We report the minimum direct gap, effective electron mass and density of 10 crystals that contain lead. The values were obtained from RPBE calculations in SIESTA.

```
crystal,structure,minimum direct gap (eV),electron mass (mₑ),density (g/cm³)
HfPbO3,cubic perovskite,2.5,0.284,9.81
ZrSnPb2O6,P4mm,2.3,0.390,7.94
TaPb2BiS6,C2/m,0.7,0.273,6.30
PbZrO3,cubic perovskite,2.5,0.286,7.69
Cs2PbCl6,Fm-3m,1.1,0.685,3.48
BaPbSO,R3m,2.0,0.301,6.26
ZrHfPb2O6,P4mm,2.4,0.336,8.56
CdPbTeSe,P3m1,1.3,0.180,5.31
RbPb2PBr2,P-6m2,0.4,0.208,5.38
CaTi2PbO6,P4/mmm,2.0,0.657,5.87
```

On the whole, the minimum direct gap and the density rise together, with a larger minimum direct gap mostly matching a higher density. A departure from this pattern appears for Cs2PbCl6 and RbPb2PBr2. The minimum direct gap is larger for Cs2PbCl6 (1.1 eV) than for RbPb2PBr2 (0.4 eV), yet the density is lower for Cs2PbCl6 (3.48 g/cm³) than for RbPb2PBr2 (5.38 g/cm³). For the 6 crystals that contain oxygen, the mean density is 7.69 g/cm³. The remaining crystals average 5.12 g/cm³. Of all crystals listed, HfPbO3 has the highest density (9.81 g/cm³), while Cs2PbCl6 has the lowest density (3.48 g/cm³).